### Calculated density of states near the Fermi level, outward shift of the neighbours and maximum shift of a host atom for strontium vacancies

For 11 strontium vacancies, density of states near the Fermi level, outward shift of the neighbours and maximum shift of a host atom were calculated with r2SCAN using VASP 6.6.1. The results are given below.

```
crystal    crystal structure                        defect  DOS within 0.4 eV of the Fermi level (states/eV per atom)  mean outward shift of neighbours (Å)  max. shift of a host atom (Å)
SrCuP               P6_3/mmc  Sr vacancy, cell of 23 atoms                                                      0.207                                   0.0                           0.08
SrRh2            cubic Laves  Sr vacancy, cell of 23 atoms                                                      1.128                                  -0.1                           0.13
SrAg2                   Imma  Sr vacancy, cell of 23 atoms                                                      0.336                                   0.0                           0.13
SrAl4                 I4/mmm  Sr vacancy, cell of 44 atoms                                                      0.263                                   0.0                           0.06
SrAg2Si2              I4/mmm  Sr vacancy, cell of 24 atoms                                                      0.349                                   0.0                           0.04
SrYPb6                 Fm-3m  Sr vacancy, cell of 31 atoms                                                      0.460                                  -0.1                           0.15
SrN2                  I4/mmm  Sr vacancy, cell of 23 atoms                                                      0.507                                   0.0                           0.05
SrAlSi                 P-6m2  Sr vacancy, cell of 23 atoms                                                      0.331                                   0.0                           0.06
SrAuSi3                 I4mm  Sr vacancy, cell of 24 atoms                                                      0.309                                   0.0                           0.09
Sr3AlO                 Pm-3m  Sr vacancy, cell of 39 atoms                                                      0.693                                   0.2                           0.20
Sr2ZrRuO6               I4/m  Sr vacancy, cell of 29 atoms                                                      0.150                                   0.1                           0.27
```

From these data, no systematic connection between outward shift of the neighbours and maximum shift of a host atom can be stated.